## Results for crystals that contain aluminium: density and band gap

Calculated values of density and band gap are reported here for 9 crystals that contain aluminium. All calculations used revTPSS as implemented in VASP.

| crystal | structure | density (g/cm³) | band gap (eV) |
|---|---|---|---|
| Al4AsP3 | Amm2 | 2.71 | 1.331 |
| Al4CoNiRu2 | R-3m | 7.18 | 0.000 |
| Al2SbP | P-4m2 | 3.47 | 0.644 |
| Sr2AlBiO6 | Fm-3m | 6.59 | 0.218 |
| Al3GaB2Sb6 | P31m | 4.96 | 0.000 |
| BaHfAl2O6 | I-42m | 7.21 | 3.382 |
| Al12W | Im-3 | 3.95 | 0.000 |
| Ti3Al3Ru2 | Pmm2 | 6.04 | 0.000 |
| AlBAs2 | P-4m2 | 4.29 | 0.663 |

BaHfAl2O6 has the highest density, at 7.21 g/cm³. Al4AsP3 has the lowest, at 2.71 g/cm³. Density and band gap show no consistent connection in these data. With almost equal density values, 7.18 g/cm³ for Al4CoNiRu2 and 7.21 g/cm³ for BaHfAl2O6, the two differ clearly in band gap: 0.000 eV against 3.382 eV.